All values in the table below are results of calculations with PBE in Quantum ESPRESSO. They give the electron affinity, band gap, ionisation energy and surface energy of 8 films that contain arsenic.

```json
[
  {"crystal": "Al2GaAs2P(100)", "crystal structure": "I-4m2", "film": "8.0 Å", "electron affinity (eV)": 4.16, "band gap (eV)": 1.128, "ionisation energy (eV)": 5.3, "surface energy (J/m²)": 0.71},
  {"crystal": "Ga4InAs2P3(11-20)", "crystal structure": "R3m", "film": "6.0 Å", "electron affinity (eV)": 4.70, "band gap (eV)": 0.532, "ionisation energy (eV)": 5.2, "surface energy (J/m²)": 0.61},
  {"crystal": "Al5As4P(100)", "crystal structure": "Imm2", "film": "4.0 Å", "electron affinity (eV)": 3.67, "band gap (eV)": 2.029, "ionisation energy (eV)": 5.7, "surface energy (J/m²)": 0.59},
  {"crystal": "Li3As(11-20)", "crystal structure": "P6/mmm", "film": "6.8 Å", "electron affinity (eV)": 3.29, "band gap (eV)": 0.659, "ionisation energy (eV)": 4.0, "surface energy (J/m²)": 0.56},
  {"crystal": "Ga4InSb2As3(010)", "crystal structure": "Imm2", "film": "8.5 Å", "electron affinity (eV)": 4.15, "band gap (eV)": 0.364, "ionisation energy (eV)": 4.5, "surface energy (J/m²)": 0.46},
  {"crystal": "InAs(11-20)", "crystal structure": "wurtzite", "film": "6.6 Å", "electron affinity (eV)": 4.13, "band gap (eV)": 1.077, "ionisation energy (eV)": 5.2, "surface energy (J/m²)": 0.42},
  {"crystal": "In5As2P2N(11-20)", "crystal structure": "R3m", "film": "8.3 Å", "electron affinity (eV)": 4.42, "band gap (eV)": 0.720, "ionisation energy (eV)": 5.1, "surface energy (J/m²)": 0.36},
  {"crystal": "Al2In3SbAs4(11-20)", "crystal structure": "R3m", "film": "4.3 Å", "electron affinity (eV)": 3.66, "band gap (eV)": 1.598, "ionisation energy (eV)": 5.3, "surface energy (J/m²)": 0.36}
]
```

The highest ionisation energy in the table belongs to Al5As4P(100), with 5.7 eV, and the lowest to Li3As(11-20), with 4.0 eV. A larger band gap goes, as a rule, with a higher ionisation energy. Of In5As2P2N(11-20) and Ga4InAs2P3(11-20), it is In5As2P2N(11-20) that has the larger band gap (0.720 eV, against 0.532 eV for Ga4InAs2P3(11-20)). Its ionisation energy, however, is lower: 5.1 eV against 5.2 eV. The mean ionisation energy is 5.4 eV over the 3 crystals that contain aluminium and 4.8 eV over the remaining ones.